Here are 11 crystals that contain zinc. We calculated their mean nearest-neighbour distance, density and band gap with r2SCAN, using the unnamed plane-wave code. Don't count the mean atomic mass as a result. It comes from the formula alone.

```
crystal,structure,mean nearest-neighbour distance (Å),density (g/cm³),band gap (eV),mean atomic mass (u)
ZnHg3Te2Se2,Cm,2.6304,7.3,0.00,135
Ta2ZnMo,Heusler,2.7723,13.2,0.00,131
ZnTe,P6_422,2.6912,6.2,0.98,96
ZnCd5Se6,C2,2.6185,6.2,0.55,92
LaZnSbS,P4/nmm,2.7914,5.8,0.00,90
NaZn4Sb2,R-3m,2.7386,5.7,0.00,75
ZnCd3SeS3,Amm2,2.4540,4.9,1.55,72
Zn2CdCo6Si3,Cmmm,2.3769,8.3,0.00,57
CaMg2ZnCd2S6,Cm,2.4480,3.3,2.64,48
TiZnF6,R-3,1.8899,3.7,4.63,28
Mg3Zn2O5,I4/mmm,2.1077,5.0,2.83,28
```

Now compare the density with the band gap. A higher density mostly comes with a smaller band gap. The trend isn't perfect. Compare ZnTe with NaZn4Sb2. Density: 6.2 g/cm³ and 5.7 g/cm³. Band gap: 0.98 eV and 0.00 eV. So ZnTe has the higher density, but its band gap is larger. A caveat. Not all of these crystals may be makeable. This kind of calculation does not say. Some are known only on paper.